### Crystals of two elements, calculated band gap, volume per atom and density

For 12 crystals of two elements, band gap, volume per atom and density were calculated with BLYP, using the unnamed plane-wave code. Unlike the other columns, mean atomic mass needs no calculation beyond the formula.

| crystal | structure | band gap (eV) | volume per atom (Å³) | density (g/cm³) | mean atomic mass (u) |
|---|---|---|---|---|---|
| Li2S | antifluorite | 3.65 | 15.9 | 1.6 | 15.3 |
| CaS | rock salt | 2.54 | 24.2 | 2.5 | 36.1 |
| LiF | rock salt | 8.90 | 8.5 | 2.5 | 13.0 |
| BP | zinc blende | 1.58 | 12.1 | 2.9 | 20.9 |
| AlN | zinc blende | 3.66 | 10.8 | 3.1 | 20.5 |
| MgO | rock salt | 4.62 | 9.8 | 3.4 | 20.2 |
| SrTe | rock salt | 2.04 | 39.9 | 4.5 | 107.6 |
| InAs | zinc blende | 0.00 | 31.5 | 5.0 | 94.9 |
| CdTe | zinc blende | 0.28 | 38.7 | 5.2 | 120.0 |
| Ag2O | Pn-3m | 0.00 | 19.6 | 6.5 | 77.2 |
| HgS | zinc blende | 0.00 | 28.9 | 6.7 | 116.3 |
| CdO | rock salt | 0.00 | 14.1 | 7.6 | 64.2 |

The band gap and the density tend to move in opposite directions: a larger band gap mostly comes with a lower density. Compare MgO and CaS: the band gap is larger for MgO (4.62 eV, against 2.54 eV), but the density is higher (3.4 g/cm³, against 2.5 g/cm³).